Calculations with PET-OMAD-S in UPET provided the formation energy and lattice parameter a for the 12 crystals of space group P-42m that contain nitrogen in the following table. From the formula alone follows the mean atomic mass, so this column is not a calculated result.

| crystal | mean atomic mass (u) | formation energy (eV/atom) | a (Å) |
|---|---|---|---|
| In4AsPN2 | 74.15 | 0.06 | 5.477 |
| B4AsPN2 | 22.14 | −0.18 | 4.139 |
| Ga4AsPN2 | 51.60 | −0.23 | 5.025 |
| Al2GaSbN4 | 37.68 | −0.46 | 4.647 |
| Al4SbAsN2 | 41.58 | −0.47 | 4.804 |
| AlGa6InN8 | 42.01 | −0.62 | 4.547 |
| Al4AsPN2 | 30.23 | −0.68 | 4.951 |
| YAl2GaN4 | 33.58 | −1.13 | 4.608 |
| Al6GaBN8 | 22.16 | −1.25 | 4.308 |
| ScAl2GaN4 | 28.08 | −1.26 | 4.514 |
| Y6AlInN8 | 49.21 | −1.29 | 5.114 |
| Sc6AlInN8 | 32.72 | −1.45 | 4.805 |

For lattice parameter a, the extremes are In4AsPN2 with 5.477 Å and B4AsPN2 with 4.139 Å. Where the mean atomic mass is higher, the lattice parameter a is in most cases larger too. This does not hold for AlGa6InN8 and Al4AsPN2. The mean atomic mass of AlGa6InN8 is higher (42.01 u against 30.23 u), while its lattice parameter a is smaller (4.547 Å against 4.951 Å). A mean lattice parameter a of 4.986 Å holds for the 4 crystals that contain indium, against 4.625 Å for all others.